**Calculated effective electron mass, band gap and electronic permittivity for crystals that contain phosphorus**

AK13 calculations with VASP were performed for 6 crystals that contain phosphorus, and the resulting effective electron mass, band gap and electronic permittivity are given in the table. Structural relaxation was performed separately, using r2SCAN, before the properties were computed.

| crystal | structure | electron mass (mₑ) | band gap (eV) | electronic relative permittivity |
|---|---|---|---|---|
| MgSiAsP | I2_12_12_1 | 0.51 | 2.48 | 6.95 |
| Mg2SiGeP4 | I-4 | 0.78 | 2.34 | 6.69 |
| ScPO4 | Cmmm | 0.67 | 2.20 | 4.06 |
| MgSnAsP | I2_12_12_1 | 0.28 | 1.99 | 7.37 |
| CsBe4P3 | P4/mmm | 0.33 | 1.35 | 6.68 |
| NbRuP | half-Heusler | 0.30 | 0.42 | 20.52 |

- In most cases, the band gap is larger where the effective electron mass is larger.
- An exception is provided by Mg2SiGeP4 and MgSiAsP: Mg2SiGeP4 has the larger effective electron mass (0.78 mₑ against 0.51 mₑ), yet its band gap is smaller (2.34 eV against 2.48 eV).
- A mean band gap of 2.27 eV is found for the 3 crystals that contain magnesium, and of 1.32 eV for the others.
- Among the crystals listed, MgSiAsP exhibits the largest band gap, at 2.48 eV, while NbRuP exhibits the smallest, at 0.42 eV.